The table lists the density of states near the Fermi level, elastic constant C13, maximum zone-centre phonon frequency without LO shift and mean nearest-neighbour distance of 13 crystals that contain cadmium, calculated with PBEsol in the unnamed plane-wave code.

| crystal | DOS within 0.2 eV of the Fermi level (states/eV per atom) | C13 (GPa) | max. phonon at Γ, no LO shift (cm⁻¹) | mean nearest-neighbour distance (Å) |
|---|---|---|---|---|
| CdGeN2 (R-3m) | 0.2 | 69.10 | 900.0 | 1.87 |
| VCdO3 (P4mm) | 0.5 | 61.57 | 745.6 | 1.90 |
| CdCoO2 (R-3m) | 1.0 | 156.77 | 417.2 | 2.17 |
| Cd2AsH (P4/mmm) | 0.2 | 51.01 | 550.5 | 2.35 |
| Mn3CdGe2 (P6/mmm) | 0.7 | 91.33 | 333.6 | 2.49 |
| CdSnAsP (R3m) | 0.1 | 29.64 | 315.8 | 2.53 |
| AlCd2Cu5 (I4/mmm) | 0.2 | 116.62 | 304.7 | 2.55 |
| CdAu2SnTe4 (I-42m) | 0.1 | 44.85 | 170.2 | 2.73 |
| CdPtTeSe (P4/mmm) | 0.4 | 40.48 | 179.4 | 2.76 |
| Cd5Te4Se (I4/mmm) | 0.4 | 35.34 | 143.3 | 2.90 |
| CdPbSe2 (P4/mmm) | 0.2 | 25.55 | 127.8 | 2.94 |
| BaCd2Sb2 (P-3m1) | 0.0 | 25.37 | 139.1 | 2.99 |
| CdSn4Te5 (I4) | 0.1 | 8.92 | 110.7 | 3.07 |

The highest elastic constant C13 in the table belongs to CdCoO2 (156.77 GPa), the lowest to CdSn4Te5 (8.92 GPa). Across the table, elastic constant C13 and mean nearest-neighbour distance mostly move in opposite directions, a higher elastic constant C13 usually meaning a smaller mean nearest-neighbour distance.

Despite an elastic constant C13 of 116.62 GPa, higher than the 61.57 GPa of VCdO3, AlCd2Cu5 has a mean nearest-neighbour distance of 2.55 Å, which is larger than the 1.90 Å of VCdO3. CdCoO2 is another exception: its elastic constant C13 of 156.77 GPa is higher than the 69.10 GPa of CdGeN2, yet its mean nearest-neighbour distance of 2.17 Å is larger than the 1.87 Å of CdGeN2. The 3 crystals that contain tin have a mean elastic constant C13 of 27.80 GPa, the others 67.31 GPa.